## Ionisation energy and minimum direct gap of films with (110) faces

PBEsol calculations in GPAW give the ionisation energy and minimum direct gap of the 13 films with (110) faces listed here.

| crystal | crystal structure | film | ionisation energy (eV) | minimum direct gap (eV) |
|---|---|---|---|---|
| RbAuO(110) | I4/mmm | 20.9 Å | 3.282 | 1.47 |
| InAlN2(110) | P4/mmm | 4.4 Å | 3.878 | 1.59 |
| BaSrTe2(110) | – | 9 Å, Ba at the surface | 3.944 | 1.63 |
| Sn(110) | diamond | 11.6 Å, H-capped | 4.447 | 0.35 |
| MgO(110) | rock salt | 8.9 Å | 4.697 | 2.10 |
| CsTlICl(110) | P4mm | 10.2 Å | 4.878 | 2.70 |
| InP(110) | zinc blende | 16.7 Å | 5.179 | 0.97 |
| BAs(110) | zinc blende | 6.7 Å | 5.258 | 1.56 |
| CuCl(110) | zinc blende | 7.5 Å | 5.291 | 1.41 |
| AlAs(110) | zinc blende | 16.1 Å | 5.354 | 1.46 |
| PtI2(110) | P2_1/c | 10.3 Å | 5.358 | 0.59 |
| ZnS(110) | zinc blende | 7.6 Å | 6.062 | 2.46 |
| MgWO4(110) | I4_1/amd | 7.1 Å | 7.213 | 3.81 |

The ionisation energy ranges from 3.282 eV for RbAuO(110) to 7.213 eV for MgWO4(110). Across this table, ionisation energy and minimum direct gap are not clearly related. For RbAuO(110), minimum direct gap 1.47 eV and ionisation energy 3.282 eV, for AlAs(110), 1.46 eV and 5.354 eV: close in minimum direct gap, clearly apart in ionisation energy.